Table of minimum direct gap, density and mean nearest-neighbour distance for crystals of space group Cmcm

Using SIESTA 5.4.2 at the WC level, we calculated the minimum direct gap, density and mean nearest-neighbour distance of 10 crystals of space group Cmcm. The results are tabulated below. Note on the mean atomic mass: it follows from the composition and is not an output of the calculations.

| crystal | mean atomic mass (u) | minimum direct gap (eV) | density (g/cm³) | mean nearest-neighbour distance (Å) |
|---|---|---|---|---|
| TlPbI3 | 158 | 1.9 | 6.564 | 3.247 |
| TlGeI3 | 132 | 1.6 | 6.139 | 3.077 |
| K2AgP | 54 | 1.2 | 3.270 | 2.886 |
| K2AuP | 77 | 0.9 | 4.636 | 2.844 |
| K2CuP | 43 | 1.2 | 2.826 | 2.771 |
| KAuS | 89 | 2.3 | 5.617 | 2.621 |
| CsCu2F3 | 53 | 1.1 | 5.359 | 2.150 |
| Ga2O3 | 37 | 1.2 | 6.638 | 1.980 |
| Mg3VN3 | 24 | 0.5 | 3.279 | 1.963 |
| MgSiO3 | 20 | 4.8 | 4.038 | 1.855 |

At 3.247 Å, the mean nearest-neighbour distance of TlPbI3 is the largest in the set. At the other end, MgSiO3 has a mean nearest-neighbour distance of 1.855 Å. On the whole, the mean nearest-neighbour distance tends to rise with the mean atomic mass.

The tendency does not hold for KAuS and K2AgP. The mean atomic mass is 89 u for KAuS and 54 u for K2AgP, while the mean nearest-neighbour distance is 2.621 Å and 2.886 Å respectively, so the mean nearest-neighbour distance of KAuS is smaller. Along K2CuP 2.771 Å, K2AgP 2.886 Å, K2AuP 2.844 Å, in which a single element is replaced by the next one down its group, the mean nearest-neighbour distance rises at some steps and falls at others.